Calculated mean nearest-neighbour distance and band gap of films with (11-20) faces

With VASP 6.6.1, the mean nearest-neighbour distance and band gap were computed at the PBE level for 15 films with (11-20) faces, which are collected in the following table.

```
crystal          crystal structure                    film  mean nearest-neighbour distance (Å)  band gap (eV)
GaInSbP(11-20)                P3m1                   4.3 Å                                 2.46          1.432
KScTeS(11-20)                  R3m                   6.1 Å                                 2.74          1.109
TiMoN2(11-20)                P-6m2                   7.2 Å                                 2.04          0.000
InAg3(11-20)                 P-6m2                   4.6 Å                                 2.83          0.000
ZrNb2N3(11-20)                   –  9 Å, Zr at the surface                                 2.18          0.000
MgCdS2(11-20)                 R-3m                   3.8 Å                                 2.43          1.588
MoN(11-20)                       –  7 Å, Mo at the surface                                 2.12          0.000
Ru(11-20)                      hcp                   5.4 Å                                 2.54          0.000
ZnSiN2(11-20)                 R-3m                   4.3 Å                                 1.94          0.000
AgSbTe2(11-20)                R-3m                   4.4 Å                                 2.74          0.765
Sb(11-20)                     R-3m                   8.8 Å                                 2.89          0.000
CaMg(11-20)                      –  7 Å, Ca at the surface                                 3.31          0.000
Ni2SbTe2(11-20)           P6_3/mmc                   5.8 Å                                 2.51          0.000
Si3SnC4(11-20)                 R3m                   4.8 Å                                 1.86          0.000
NiAuSn2(11-20)               P-3m1                   6.3 Å                                 2.61          0.000
```

In this table, the mean nearest-neighbour distance does not follow the band gap in any clear way.